For 6 crystals of two elements, the following table gives the density of states near the Fermi level and formation energy as calculated with PBEsol in GPAW 26.7.0. The mean atomic mass is included for reference and follows from the formula alone.

```
crystal	structure	mean atomic mass (u)	DOS within 0.2 eV of the Fermi level (states/eV per atom)	formation energy (eV/atom)
Ag8S	F-43m	99	0.18	0.3072
ReSb4	P-1	135	0.36	0.1965
YFe5	P6/mmm	61	0.87	-0.0552
LaAl2	Cmmm	64	0.64	-0.3231
CaIn	I4/mmm	77	0.41	-0.5171
Pt2Sn3	P6_3/mmc	149	0.33	-0.5344
```

If you sort the crystals by mean atomic mass, the density of states near the Fermi level generally falls as you go, if not at every single step. Not every crystal fits, though. ReSb4 has a higher mean atomic mass than Ag8S (135 u against 99 u), yet a higher density of states near the Fermi level (0.36 states/eV per atom against 0.18 states/eV per atom). Looking down the density of states near the Fermi level column, the largest value belongs to YFe5 (0.87 states/eV per atom) and the smallest to Ag8S (0.18 states/eV per atom).